Calculated outward shift of the neighbours and maximum shift of a host atom of tungsten vacancies

In this exercise we work with 8 tungsten vacancies, whose outward shift of the neighbours and maximum shift of a host atom were computed at the PBE+D3(BJ) level in VASP 6.6.1.

| crystal | crystal structure | defect | mean outward shift of neighbours (Å) | max. shift of a host atom (Å) |
|---|---|---|---|---|
| WSe2 | P6_3/mmc | W vacancy, +2.4% biaxial strain in the (0001) plane, cell of 23 atoms | -0.02 | 0.048 |
| W3MoSe8 | Pmm2 | W vacancy (site 3 of 3), cell of 23 atoms | -0.04 | 0.054 |
| WMoTeSe3 | P3m1 | W vacancy (next to 6 Se), cell of 35 atoms | 0.01 | 0.064 |
| ZrWS4 | P-6m2 | W vacancy, cell of 23 atoms | 0.09 | 0.106 |
| WMoSe3S | P3m1 | W vacancy, −2% biaxial strain in the (0001) plane, cell of 23 atoms | -0.04 | 0.123 |
| WSeS | P-6m2 | W vacancy (next to 3 S and 3 Se), cell of 35 atoms | -0.01 | 0.145 |
| W2SeS3 | Pmn2_1 | W vacancy (next to 3 S and 3 Se), cell of 23 atoms | -0.02 | 0.455 |
| W3MoSe6S2 | Pm | W vacancy (site 1 of 3), cell of 23 atoms | 0.00 | 0.463 |

If the crystals are sorted by outward shift of the neighbours, the maximum shift of a host atom column does not follow in any clear way. The maximum shift of a host atom ranges from 0.048 Å for the W vacancy in WSe2 up to 0.463 Å for the W vacancy in W3MoSe6S2. If only the 5 crystals that contain sulfur are taken, the mean maximum shift of a host atom is 0.258 Å. Without them it is 0.055 Å.